The band gaps shown in the table for 11 crystals that contain magnesium are not measured but computed, using HSE06 as implemented in VASP. It should be kept in mind that the geometries come from a prior relaxation with r2SCAN. The mean atomic mass requires no calculation of the crystal at all, since it follows from the formula. A calculation of this sort does not establish that a crystal can be made, and some of the crystals considered here exist only on paper.

<table>
<tr><th>crystal</th><th>band gap (eV)</th><th>mean atomic mass (u)</th></tr>
<tr><td>BaMg2 (P6_3/mmc)</td><td>0.00</td><td>62.0</td></tr>
<tr><td>MgZnSn2As4 (Aem2)</td><td>0.57</td><td>78.3</td></tr>
<tr><td>BaMg2Sb2 (I4/mmm)</td><td>0.90</td><td>85.9</td></tr>
<tr><td>CaMg2Bi2 (P-3m1)</td><td>1.06</td><td>101.3</td></tr>
<tr><td>BaMg2P2 (I4/mmm)</td><td>1.32</td><td>49.6</td></tr>
<tr><td>Mg2Zn2CdO5 (R3m)</td><td>2.09</td><td>37.2</td></tr>
<tr><td>SrMgC4 (Cmmm)</td><td>3.28</td><td>26.7</td></tr>
<tr><td>MgGeN2 (R-3m)</td><td>3.75</td><td>31.2</td></tr>
<tr><td>Mg4BeSe5 (I-4)</td><td>3.75</td><td>50.1</td></tr>
<tr><td>MgTiO3 (Cm)</td><td>4.09</td><td>24.0</td></tr>
<tr><td>Ca2MgWO6 (Fm-3m)</td><td>4.09</td><td>38.4</td></tr>
</table>

The 3 crystals that contain barium have a mean band gap of 0.74 eV, compared with 2.83 eV for the remaining ones. As a tendency, the crystals whose band gap is larger show a lower mean atomic mass, even if a few do not fit. CaMg2Bi2 and BaMg2 run against this tendency. CaMg2Bi2 has the larger band gap (1.06 eV against 0.00 eV), while its mean atomic mass of 101.3 u is higher than the 62.0 u of BaMg2.